Below are 10 crystals of three elements with their effective electron mass and band gap. Every value comes from an r2SCAN+rVV10 calculation in VASP 6.6.1. Before these calculations, all structures were relaxed with a different method, PBE.

| crystal | structure | electron mass (mₑ) | band gap (eV) |
|---|---|---|---|
| AlGa4As5 | R3m | 0.048 | 0.79 |
| CaCO3 | R-3c | 1.715 | 5.63 |
| Al6AsP5 | P3m1 | 0.342 | 1.93 |
| YCuO2 | P6_3/mmc | 0.752 | 2.91 |
| Y2GaN3 | P3m1 | 0.209 | 0.82 |
| Ga8As3P5 | Pm | 0.170 | 1.27 |
| YAl4N5 | I4/m | 0.409 | 3.00 |
| Cd2TeS | Cm | 0.105 | 0.81 |
| SrTiO3 | Imma | 0.641 | 2.27 |
| SnCO4 | Cc | 0.572 | 2.19 |

The largest effective electron mass belongs to CaCO3 (1.715 mₑ), the smallest effective electron mass to AlGa4As5 (0.048 mₑ). As a rule, though not without exceptions, a larger band gap goes with a larger effective electron mass in this table. YAl4N5 and SrTiO3 go against the tendency. With 3.00 eV against 2.27 eV, the band gap of YAl4N5 is larger, while its effective electron mass, 0.409 mₑ, is smaller than that of SrTiO3, 0.641 mₑ. Averaged over the 4 crystals that contain oxygen, the effective electron mass is 0.920 mₑ. For the remaining crystals it is 0.214 mₑ.